Values of maximum shift of a host atom and density of states near the Fermi level for nitrogen vacancies in crystals that contain nitrogen

Listed are 11 nitrogen vacancies in crystals that contain nitrogen with their maximum shift of a host atom and density of states near the Fermi level, each calculated with PBEsol in the unnamed plane-wave code.

| crystal | crystal structure | defect | max. shift of a host atom (Å) | DOS within 0.4 eV of the Fermi level (states/eV per atom) |
|---|---|---|---|---|
| PaN | rock salt | N vacancy, cell of 31 atoms | 0.006 | 1.037 |
| V6WN7 | R-3 | N vacancy (next to 6 V), cell of 27 atoms | 0.163 | 0.571 |
| Ti7NbN8 | C2/m | N vacancy (site 3 of 4), cell of 31 atoms | 0.073 | 0.416 |
| MgHf3N4 | Pm-3m | N vacancy (next to 4 Hf and 2 Mg), cell of 31 atoms | 0.093 | 0.190 |
| MoN | P6_3/mmc | N vacancy, cell of 31 atoms | 0.058 | 0.429 |
| ZrHfTiN3 | Imm2 | N vacancy (site 1 of 3), cell of 29 atoms | 0.126 | 0.388 |
| ZrHfTi2N4 | C2/m | N vacancy (next to 2 Hf, 3 Ti and 1 Zr), cell of 31 atoms | 0.114 | 0.390 |
| WN | wurtzite | N vacancy, cell of 35 atoms | 0.186 | 0.647 |
| HfTi2N3 | P-3m1 | N vacancy (next to 6 Ti), cell of 23 atoms | 0.076 | 0.406 |
| ZrHfTi4N6 | C2/m | N vacancy (next to 1 Hf, 3 Ti and 2 Zr), cell of 23 atoms | 0.088 | 0.385 |
| Al6PN5 | P3m1 | N vacancy (site 1 of 5), cell of 35 atoms | 0.048 | 0.180 |

The density of states near the Fermi level does not follow the maximum shift of a host atom in any clear way here. At the extremes of density of states near the Fermi level stand the N vacancy in PaN with 1.037 states/eV per atom and the N vacancy in Al6PN5 with 0.180 states/eV per atom.